Films with (10-10) faces: mean nearest-neighbour distance and surface energy

For 8 films with (10-10) faces, the mean nearest-neighbour distance and surface energy were calculated with PET-OMAD-S using UPET. The results are given in the table.

```
crystal        crystal structure    film  mean nearest-neighbour distance (Å)  surface energy (J/m²)
Mo2C(10-10)                P-31m  18.0 Å                                 2.08                   3.34
TaNbC2(10-10)               R-3m   3.7 Å                                 2.09                   2.96
MoP(10-10)             NiAs type  14.0 Å                                 2.40                   1.50
InP(10-10)              wurtzite   3.6 Å                                 2.48                   0.53
Hf2S(10-10)             P6_3/mmc  11.7 Å                                 2.55                   1.97
LiAg(10-10)                 R-3m   5.9 Å                                 2.68                   0.86
ZrTe(10-10)            NiAs type  12.8 Å                                 2.83                   0.75
LiMg2(10-10)               P-3m1  10.9 Å                                 3.04                   0.60
```

The largest mean nearest-neighbour distance in the table is found for LiMg2(10-10), with 3.04 Å. The smallest mean nearest-neighbour distance is that of Mo2C(10-10), with 2.08 Å. Crystals with a larger mean nearest-neighbour distance tend to have a lower surface energy, although not without exception. An exception is LiAg(10-10): its mean nearest-neighbour distance is larger than that of InP(10-10) (2.68 Å against 2.48 Å), yet its surface energy is higher (0.86 J/m² against 0.53 J/m²).